## Results for crystals of three elements: elastic constant C12, volume per atom and Young's modulus

Below are the elastic constant C12, volume per atom and Young's modulus of 13 crystals of three elements, all calculated with PBEsol in SIESTA 5.4.2.

| crystal | structure | C12 (GPa) | volume per atom (Å³) | Young's modulus (GPa) |
|---|---|---|---|---|
| La3AlGe | Pm-3m | 11 | 36.00 | 57.8 |
| In4SbAs3 | P-43m | 41 | 30.11 | 61.9 |
| LiZnSb | half-Heusler | 44 | 20.70 | 79.7 |
| MgGeP2 | I-42d | 49 | 22.42 | 77.4 |
| Cd2TeS | P4/mmm | 63 | 23.75 | 83.0 |
| YCuO2 | R-3m | 67 | 15.16 | 89.6 |
| Ge2SeS | P4/mmm | 67 | 20.98 | 112.0 |
| SrHfO3 | cubic perovskite | 78 | 13.78 | 267.8 |
| BaNbO3 | cubic perovskite | 100 | 13.61 | 257.5 |
| Cu3IO | Pm-3m | 101 | 14.57 | 24.5 |
| SrTiO3 | P4/mbm | 109 | 11.84 | 299.4 |
| LiTaO3 | R-3 | 111 | 11.11 | 112.0 |
| In2CdO4 | spinel | 119 | 14.16 | 114.2 |

Crystals with a higher elastic constant C12 mostly have a smaller volume per atom, though not in every case. Cd2TeS doesn't follow this. Its elastic constant C12 is higher than that of LiZnSb (63 GPa against 44 GPa), yet its volume per atom, 23.75 Å³, is larger than the 20.70 Å³ of LiZnSb. Looking at elastic constant C12, In2CdO4 comes out highest at 119 GPa and La3AlGe lowest at 11 GPa. Averaged over the 7 crystals that contain oxygen, the elastic constant C12 comes to 98 GPa. For the rest it is 46 GPa.